### Energy above the bulk and band gap for single layers that contain sulfur

Calculations with PBE+D3(BJ) in VASP provided the energy above the bulk and band gap for the 12 single layers that contain sulfur in the following table.

| crystal | energy above the bulk (J/m²) | band gap (eV) |
|---|---|---|
| Ta3TeS5 | 0.487 | 0.0 |
| HfSnTe3S | 0.371 | 0.0 |
| NbMo2Se3S3 | 0.605 | 0.0 |
| NbW2SeS5 | 0.601 | 0.0 |
| Zr2TeSe2S | 0.425 | 0.0 |
| Cr2MoS6 | 0.574 | 0.0 |
| Ta2S5 | 0.439 | 0.3 |
| HfPtSe2S2 | 0.476 | 0.5 |
| Hf2Sn2Se5S3 | 0.372 | 0.9 |
| Mo3Se5S | 0.542 | 1.6 |
| Pt3SeS5 | 0.578 | 1.8 |
| W3SeS5 | 0.556 | 1.9 |

Between band gap and energy above the bulk, the table shows no evident trend. Among these crystals, the highest energy above the bulk belongs to NbMo2Se3S3, at 0.605 J/m², and the lowest to HfSnTe3S, at 0.371 J/m².